### Table of calculated lattice parameter c and mean nearest-neighbour distance: crystals of space group P4_2/mnm

The table lists the lattice parameter c and mean nearest-neighbour distance of 6 crystals of space group P4_2/mnm, calculated with PBE+U in VASP 6.6.1.

| crystal | c (Å) | mean nearest-neighbour distance (Å) |
|---|---|---|
| HfO2 | 3.224 | 2.095 |
| NbO2 | 2.937 | 2.046 |
| WO2 | 2.706 | 1.984 |
| VO2 | 2.897 | 1.938 |
| GeO2 | 2.907 | 1.900 |
| SiO2 | 2.693 | 1.775 |

- A larger mean nearest-neighbour distance tends to go with a larger lattice parameter c in this table.
- The tendency does not hold between WO2 and GeO2: the mean nearest-neighbour distance is 1.984 Å for WO2 and 1.900 Å for GeO2, but the lattice parameter c is 2.706 Å for WO2 and 2.907 Å for GeO2, so WO2 has the smaller lattice parameter c.
- The largest mean nearest-neighbour distance belongs to HfO2 (2.095 Å), the smallest to SiO2 (1.775 Å).